What follows is a table of energy above the bulk, mean nearest-neighbour distance and layer spacing for 17 sheets that contain tellurium, computed with SevenNet-0+D3(BJ) in SevenNet.

| crystal | form | energy above the bulk (J/m²) | mean nearest-neighbour distance (Å) | layer spacing (Å) |
|---|---|---|---|---|
| TeO2 | 2 layers | 0.614 | 1.9449 | 5.9491 |
| MoTeSe | 5 layers | 0.581 | 2.6032 | 6.7297 |
| MoTeS | 2 layers | 0.496 | 2.5099 | 6.8357 |
| BiSbTeSe2 | 2 layers | 0.474 | 2.8993 | 9.5980 |
| Bi2Sb2Te3Se3 | 2 layers | 0.464 | 2.9176 | 9.7687 |
| Sb2Te3 | 2 layers | 0.432 | 3.0285 | 10.0781 |
| BiSbTe3 | 2 layers | 0.429 | 3.0452 | 10.1292 |
| MnBi2Te4 | 2 layers | 0.428 | 2.9647 | 13.7077 |
| Bi2Te3 | 2 layers | 0.417 | 3.0944 | 10.1810 |
| Sb4Te2Se3S | 2 layers | 0.413 | 2.8638 | 9.7218 |
| YBiTe3 | 2 layers | 0.401 | 3.0459 | 10.2413 |
| Ga2TeSe | 3 layers | 0.333 | 2.4970 | 8.1498 |
| In2TeSe | 3 layers | 0.326 | 2.7587 | 8.5718 |
| GaTe | 2 layers | 0.324 | 2.5504 | 7.6015 |
| GaInTe2 | 2 layers | 0.323 | 2.6969 | 8.5220 |
| Ga5InTe6 | 2 layers | 0.321 | 2.5798 | 7.6515 |
| BiTeCl | 3 layers | 0.261 | 2.9913 | 6.3429 |

The layer spacing and the mean nearest-neighbour distance mostly move together in this table, with a larger layer spacing usually meaning a larger mean nearest-neighbour distance. The tendency does not hold for GaInTe2 and BiTeCl. Although GaInTe2 has a larger layer spacing (8.5220 Å against 6.3429 Å), its mean nearest-neighbour distance (2.6969 Å) is smaller than that of BiTeCl (2.9913 Å).

Likewise, Ga2TeSe has a larger layer spacing than MoTeSe (8.1498 Å and 6.7297 Å), but the mean nearest-neighbour distance of Ga2TeSe is smaller than that of MoTeSe, with 2.4970 Å against 2.6032 Å. If you separate out the 7 crystals that contain bismuth, their mean layer spacing is 9.9955 Å, compared with 7.9811 Å for the rest. The layer spacing ranges from 5.9491 Å for TeO2 up to 13.7077 Å for MnBi2Te4.